Calculated formation energy, transverse speed of sound and elastic constant C33 for crystals of space group P-6m2

We calculated formation energy, transverse speed of sound and elastic constant C33 for 12 crystals of space group P-6m2. The runs used PET-OMat-S in UPET. Results are in the table.

```
crystal,formation energy (eV/atom),transverse speed of sound (km/s),C33 (GPa)
TaNbCo12Mo2,-0.138,3.33,420.3
Al6NiRu,-0.432,3.20,246.9
ZnCo4Pb,0.390,1.67,232.9
TaV2N3,-1.167,4.96,809.2
Co6NiAg,0.176,2.82,329.9
InAg9Sn2,0.045,1.15,127.3
Mn3Pd,0.063,2.99,192.2
MnFe2Pt,0.030,2.68,483.0
Ni2CuRu,0.107,2.84,313.0
Ti4AlGeC2,-0.787,4.79,298.6
Ni2AsP,-0.332,2.65,231.5
MgMn6Al2GaAs3,-0.194,3.35,222.2
```

The trend is negative. Crystals whose formation energy is higher usually show a lower transverse speed of sound. Mn3Pd and Ni2AsP go against this. Mn3Pd has the higher formation energy (0.063 eV/atom against -0.332 eV/atom), yet its transverse speed of sound is higher: 2.99 km/s against 2.65 km/s. Grouped by whether they contain cobalt: mean formation energy is 0.143 eV/atom for the 3 that do and -0.296 eV/atom for those that do not. ZnCo4Pb has the highest formation energy in the table, at 0.390 eV/atom. TaV2N3 has the lowest, at -1.167 eV/atom.